The table below lists the elastic constant C44 and longitudinal speed of sound of 11 crystals that contain vanadium. All values were calculated with PET-OMAD-S in UPET 0.3.1.

| crystal | structure | C44 (GPa) | longitudinal speed of sound (km/s) |
|---|---|---|---|
| VIr3 | Cu3Au type | 264.9 | 5.641 |
| HfVN2 | R-3m | 191.3 | 6.451 |
| NbVBC | R3m | 178.0 | 8.322 |
| VPt | P4/mmm | 173.1 | 5.575 |
| VSiGe | I4mm | 154.9 | 7.035 |
| NbVC2 | P4/mmm | 121.3 | 8.353 |
| V2W | cubic Laves | 77.6 | 5.443 |
| Ba2VInO6 | P4/mmm | 72.7 | 6.074 |
| V3B3N8 | P-6 | 54.7 | 9.002 |
| Sr2VInO6 | P4/mmm | 47.2 | 6.511 |
| VCu3S4 | I-42m | 22.4 | 5.181 |

Of the crystals listed, VIr3 has the highest elastic constant C44, at 264.9 GPa, and VCu3S4 has the lowest elastic constant C44, at 22.4 GPa. Knowing the elastic constant C44 of a crystal here tells one little about its longitudinal speed of sound.